Computed values for crystals of space group Fmm2 that contain carbon: lattice parameter b, density and volume per atom

Calculated with PBEsol in Quantum ESPRESSO, the lattice parameter b, density and volume per atom of 6 crystals of space group Fmm2 that contain carbon are set out below. The mean atomic mass is not a calculated result but follows from the formula.

```json
[
  {"crystal": "W8SiCN6", "b (Å)": 5.811, "mean atomic mass (u)": 100, "density (g/cm³)": 15.43, "volume per atom (Å³)": 10.7},
  {"crystal": "Ta4C3N", "b (Å)": 6.000, "mean atomic mass (u)": 97, "density (g/cm³)": 14.45, "volume per atom (Å³)": 11.1},
  {"crystal": "Si2Ge3Pb2C", "b (Å)": 8.126, "mean atomic mass (u)": 88, "density (g/cm³)": 6.50, "volume per atom (Å³)": 22.4},
  {"crystal": "Si2GePb2C3", "b (Å)": 7.378, "mean atomic mass (u)": 72, "density (g/cm³)": 7.28, "volume per atom (Å³)": 16.5},
  {"crystal": "Si2SnC", "b (Å)": 8.933, "mean atomic mass (u)": 47, "density (g/cm³)": 4.18, "volume per atom (Å³)": 18.5},
  {"crystal": "Si3C", "b (Å)": 8.938, "mean atomic mass (u)": 24, "density (g/cm³)": 2.62, "volume per atom (Å³)": 15.2}
]
```

Arranged by density, the crystals stand in the reverse of their sequence by lattice parameter b. The values of lattice parameter b span the interval between W8SiCN6, with 5.811 Å, and Si3C, with 8.938 Å.